The table below lists mean nearest-neighbour distance, electronic permittivity and transverse speed of sound for 7 crystals of space group C2/c. These are calculated values, obtained with PBEsol using VASP 6.6.1.

```
crystal    mean nearest-neighbour distance (Å)  electronic relative permittivity  transverse speed of sound (km/s)
NaLiNb2O6                                 1.96                               4.0                              2.55
Li3HF2                                    1.99                               2.5                              4.87
MgZnSi2O6                                 1.69                               3.0                              4.06
BiO2                                      2.12                               7.5                              2.17
BaS2                                      2.44                               5.5                              1.86
CsLuC2O6                                  1.55                               2.9                              2.23
YNbO4                                     1.95                               4.9                              3.49
```

If you compare electronic permittivities and transverse speeds of sound, the crystals with the higher electronic permittivities mostly have the lower transverse speeds of sound. An example that does not fit is YNbO4 against CsLuC2O6: 4.9 against 2.9 in electronic permittivity, but 3.49 km/s against 2.23 km/s in transverse speed of sound, so the transverse speed of sound of YNbO4 is higher. At the top end of the electronic permittivity column sits BiO2 with 7.5. At the bottom end sits Li3HF2 with 2.5.